**Table of maximum atomic spin moment, distance to the site's neighbours and substitution energy for point defects in crystals that contain phosphorus**

For each of 7 point defects in crystals that contain phosphorus, the table records the maximum atomic spin moment, distance to the site's neighbours and substitution energy as calculated with PBE in the unnamed code.

| crystal | crystal structure | defect | max. spin moment of an atom (μB) | mean distance to neighbours (Å) | substitution energy (eV) |
|---|---|---|---|---|---|
| ScPO4 | I-4 | Pb-doped, cell of 24 atoms | 0.120 | 2.266 | 7.560 |
| MnPTe3 | – | Be-doped, sheet, cell of 30 atoms | 3.674 | 2.314 | -1.267 |
| RuP2 | Pnnm | Mn-doped, cell of 24 atoms | 1.008 | 2.328 | 0.645 |
| Mn3Ni3AsP2 | P-6 | Al-doped, cell of 27 atoms | 2.495 | 2.418 | 1.444 |
| GdPd2P2 | I4/mmm | Li-doped, cell of 25 atoms | 6.891 | 2.463 | -0.323 |
| TaNb2P3 | P-6m2 | Mn-doped, cell of 24 atoms | 1.836 | 2.486 | 1.922 |
| Fe4AsP | P4mm | Sn-doped, cell of 24 atoms | 2.480 | 2.609 | 1.494 |

A higher substitution energy generally goes with a smaller maximum atomic spin moment in this table, with some exceptions. The tendency does not hold for Sn-doped Fe4AsP and Mn-doped RuP2. With a substitution energy of 1.494 eV, Sn-doped Fe4AsP exceeds Mn-doped RuP2 (0.645 eV), while its maximum atomic spin moment of 2.480 μB is larger than the 1.008 μB of Mn-doped RuP2. In this table the highest substitution energy belongs to Pb-doped ScPO4 (7.560 eV) and the lowest to Be-doped MnPTe3 (-1.267 eV). Only neutral defects are treated, and the energies refer to atoms exchanged with the pure elements.